Listed here are 9 crystals that contain carbon together with their density of states near the Fermi level and Debye temperature, which were obtained from PBEsol calculations in the unnamed code.

```
crystal    structure  DOS within 0.2 eV of the Fermi level (states/eV per atom)  elastic Debye temperature (K)
TiTaNb2C4       P2/m                                                        0.3                            737
Sc2PC2        I4/mmm                                                        0.3                            763
TaWC            P3m1                                                        0.3                            460
Ge3C            P3m1                                                        0.2                            379
ScIn3C3        P-6m2                                                        0.7                            260
W2C            P-31m                                                        0.5                            471
TiNbCN          C2/m                                                        0.4                            816
Zr4C3O          Cmmm                                                        0.2                            689
Hf4C3O          Cmmm                                                        0.2                            526
```

Among these crystals, TiNbCN has the highest Debye temperature, 816 K, and ScIn3C3 the lowest Debye temperature, 260 K. No clear relation between the Debye temperature and the density of states near the Fermi level is apparent in this table.